### Volume per atom and maximum zone-centre phonon frequency without LO shift of crystals of space group P4/mmm that contain oxygen

The table lists the volume per atom and maximum zone-centre phonon frequency without LO shift of 9 crystals of space group P4/mmm that contain oxygen, calculated with SevenNet-l3i5 in SevenNet.

```
crystal	volume per atom (Å³)	max. phonon at Γ, no LO shift (cm⁻¹)
KScTi2O6	11.63	842.1
CsZr2InO6	14.89	744.7
Sr2NbPbO6	15.23	610.5
Sc3TiAl2O9	10.40	795.2
HfGe2SnO6	13.40	803.4
KScZr2O6	14.03	814.4
KScHf2O6	13.49	846.2
ZrSn2PbO6	15.21	743.1
Ba2ScSbO6	14.49	641.1
```

Crystals with a larger volume per atom generally have a lower maximum zone-centre phonon frequency without LO shift. KScHf2O6 and Sc3TiAl2O9 are one exception. KScHf2O6 has the larger volume per atom of the two, 13.49 Å³ compared with 10.40 Å³, while its maximum zone-centre phonon frequency without LO shift, 846.2 cm⁻¹, is higher than that of Sc3TiAl2O9, 795.2 cm⁻¹. Sr2NbPbO6 and ZrSn2PbO6 differ little in volume per atom, 15.23 Å³ compared with 15.21 Å³, but considerably in maximum zone-centre phonon frequency without LO shift, 610.5 cm⁻¹ compared with 743.1 cm⁻¹. The 5 crystals that contain scandium have a mean volume per atom of 12.81 Å³, the others a mean of 14.68 Å³.